**Calculated density and band gap of crystals of space group Fmm2**

Listed below are the density and band gap of 8 crystals of space group Fmm2, as calculated with r2SCAN in the unnamed code. The column for mean atomic mass comes straight from the formula of each crystal, not from the calculations. Not all of the crystals here are known to be makeable, and calculations like these cannot show it. Some exist only on paper.

| crystal | density (g/cm³) | band gap (eV) | mean atomic mass (u) |
|---|---|---|---|
| Cs2PtCl3F3 | 4.393 | 2.36 | 69 |
| Cs2PtBr3F3 | 4.782 | 1.84 | 84 |
| Al2In2As3P | 4.510 | 1.41 | 67 |
| Cs2PtI3F3 | 4.831 | 0.73 | 100 |
| ZrTa2NbSi2 | 9.927 | 0.00 | 100 |
| Al12Ni2Rh6Ir3Ru | 9.209 | 0.00 | 72 |
| Al12Ni2Rh6IrRu3 | 8.267 | 0.00 | 65 |
| Ta3NbSi2 | 11.907 | 0.00 | 115 |

A higher density usually comes with a smaller band gap in this table, with some exceptions. Against this tendency, Cs2PtBr3F3 has a higher density than Al2In2As3P (4.782 g/cm³ against 4.510 g/cm³) but a larger band gap (1.84 eV against 1.41 eV).